# Maximum zone-centre phonon frequency without LO shift, minimum optical phonon frequency and mean nearest-neighbour distance in a set of crystals of space group P3m1 that contain arsenic

The table below lists the maximum zone-centre phonon frequency without LO shift, minimum optical phonon frequency and mean nearest-neighbour distance of 9 crystals of space group P3m1 that contain arsenic, calculated with PET-OMat-S in UPET.

<table>
<tr><th>crystal</th><th>max. phonon at Γ, no LO shift (cm⁻¹)</th><th>min. optical phonon at Γ (cm⁻¹)</th><th>mean nearest-neighbour distance (Å)</th></tr>
<tr><td>In6SbAs4P</td><td>289.61</td><td>25</td><td>2.6710</td></tr>
<tr><td>In3AsP2</td><td>307.01</td><td>43</td><td>2.5948</td></tr>
<tr><td>ScIn4BAs5N</td><td>997.93</td><td>-136</td><td>2.3921</td></tr>
<tr><td>Al6As5N</td><td>681.60</td><td>36</td><td>2.3318</td></tr>
<tr><td>AlBSbAs</td><td>557.70</td><td>74</td><td>2.3250</td></tr>
<tr><td>VInAsN</td><td>531.65</td><td>-49</td><td>2.2546</td></tr>
<tr><td>AlGaAsN</td><td>639.80</td><td>92</td><td>2.1120</td></tr>
<tr><td>CdGeAsN</td><td>657.06</td><td>64</td><td>2.1093</td></tr>
<tr><td>BAsPN</td><td>646.66</td><td>116</td><td>1.7940</td></tr>
</table>

The crystals BAsPN and ScIn4BAs5N mark the two ends of the range in minimum optical phonon frequency, with 116 cm⁻¹ and -136 cm⁻¹, respectively. Ordering the crystals by mean nearest-neighbour distance shows that the minimum optical phonon frequency mostly runs the other way. Those with a larger mean nearest-neighbour distance usually have a lower minimum optical phonon frequency.

A counterexample is provided by In3AsP2 and VInAsN. The former has the larger mean nearest-neighbour distance, 2.5948 Å as opposed to 2.2546 Å, but the higher minimum optical phonon frequency, 43 cm⁻¹ as opposed to -49 cm⁻¹. Another case of this kind concerns In6SbAs4P and ScIn4BAs5N. The mean nearest-neighbour distance of In6SbAs4P, at 2.6710 Å, is larger than the 2.3921 Å found for ScIn4BAs5N. Nevertheless, its minimum optical phonon frequency is higher, with 25 cm⁻¹ compared with -136 cm⁻¹. A comparison of group means shows that the 4 crystals that contain indium average -29 cm⁻¹ in minimum optical phonon frequency, and the others 76 cm⁻¹. Where the table lists a negative phonon frequency, this should be read as an imaginary frequency, and the structure in this form is accordingly not stable.